I used the unnamed code with PBEsol to calculate the volume per atom, density and Drude plasma energy of 9 crystals of the CsCl type, and the table lists the results. I obtained the mean atomic mass from the formula, not from the calculations.

\begin{tabular}{lrrrr}
\hline
crystal & mean atomic mass (u) & volume per atom (Å³) & density (g/cm³) & Drude plasma energy (eV) \\
\hline
NaSr & 55 & 44.2 & 2.1 & 4.4 \\
TaAl & 104 & 16.3 & 10.6 & 6.2 \\
ZrMo & 94 & 18.0 & 8.7 & 8.7 \\
LaZn & 102 & 25.1 & 6.8 & 5.1 \\
BaLi & 72 & 40.9 & 2.9 & 3.9 \\
YRh & 96 & 19.4 & 8.2 & 4.4 \\
TaSi & 105 & 15.2 & 11.4 & 6.7 \\
WMo & 140 & 15.5 & 15.0 & 7.7 \\
LiIn & 61 & 18.7 & 5.4 & 8.0 \\
\hline
\end{tabular}

Crystals with a higher Drude plasma energy mostly have a smaller volume per atom. ZrMo does not fit this tendency: its Drude plasma energy is higher than that of TaSi (8.7 eV against 6.7 eV), yet its volume per atom is larger (18.0 Å³ against 15.2 Å³). The Drude plasma energy ranges from 3.9 eV for BaLi to 8.7 eV for ZrMo.